For 6 point defects in crystals that contain carbon, the table gives defect formation energy, outward shift of the neighbours and gap between filled and empty levels. The values come from PBE calculations run in Quantum ESPRESSO 7.5.

| crystal | crystal structure | defect | defect formation energy (eV) | mean outward shift of neighbours (Å) | gap between filled and empty levels (eV) |
|---|---|---|---|---|---|
| HfSiC2 | P3m1 | Si-on-C antisite (next to 1 Hf and 3 Si), cell of 32 atoms | 1.4 | 0.27 | 0.51 |
| SiC | P3m1 | Si vacancy (site 1 of 5), cell of 39 atoms | 6.8 | 0.26 | 0.36 |
| Y3C2I | P-3m1 | Y vacancy (6-fold site), cell of 23 atoms | 7.3 | 0.13 | 0.00 |
| CaCN2 | R-3m | N-on-C antisite, cell of 32 atoms | 3.6 | 0.00 | 0.00 |
| Si5PbC6 | P3m1 | C vacancy (site 3 of 6), cell of 35 atoms | 2.5 | −0.01 | 0.00 |
| TiSiC2 | P3m1 | C vacancy (site 8 of 8), cell of 47 atoms | 1.2 | −0.03 | 0.00 |

The outward shift of the neighbours is largest for the Si-on-C antisite in HfSiC2 and smallest for the C vacancy in TiSiC2, at 0.27 Å and −0.03 Å respectively. As a rule, the entries with a larger gap between filled and empty levels are also those with a larger outward shift of the neighbours. Each defect is neutral, and atoms added or removed are exchanged with the pure elements.